Table of calculated bulk modulus and mean nearest-neighbour distance: crystals that contain indium

For 14 crystals that contain indium, the bulk modulus and mean nearest-neighbour distance were calculated with optB88-vdW, using CP2K 2026.2. The results are given in the table below.

| crystal | structure | bulk modulus (GPa) | mean nearest-neighbour distance (Å) |
|---|---|---|---|
| InSe | P-6m2 | 25.6 | 2.698 |
| InSe | R3m | 26.2 | 2.699 |
| InSnPBr | R3m | 29.3 | 2.892 |
| GaIn2Sb2As | P3m1 | 41.3 | 2.713 |
| AlIn2Sb2P | I-4m2 | 46.2 | 2.669 |
| LiInSi | half-Heusler | 47.6 | 2.729 |
| AlInSbAs | P3m1 | 47.8 | 2.593 |
| InAs | zinc blende | 48.0 | 2.691 |
| InBSb2 | R3m | 48.1 | 2.473 |
| AlGaInAs3 | P3m1 | 56.6 | 2.524 |
| AlInAsP | P3m1 | 62.2 | 2.504 |
| GaInAsN | P3m1 | 66.2 | 2.281 |
| ScInN2 | P3m1 | 131.7 | 2.126 |
| InAlN2 | P3m1 | 149.8 | 1.968 |

The mean nearest-neighbour distance and the bulk modulus mostly move in opposite directions. A crystal with a larger mean nearest-neighbour distance usually has a lower bulk modulus. Comparing LiInSi with InSe (P-6m2) shows an exception. The mean nearest-neighbour distance of LiInSi is larger (2.729 Å against 2.698 Å), while its bulk modulus is higher (47.6 GPa against 25.6 GPa).

Calculations of this kind do not show whether all of these crystals can be made, and some of them exist only on paper.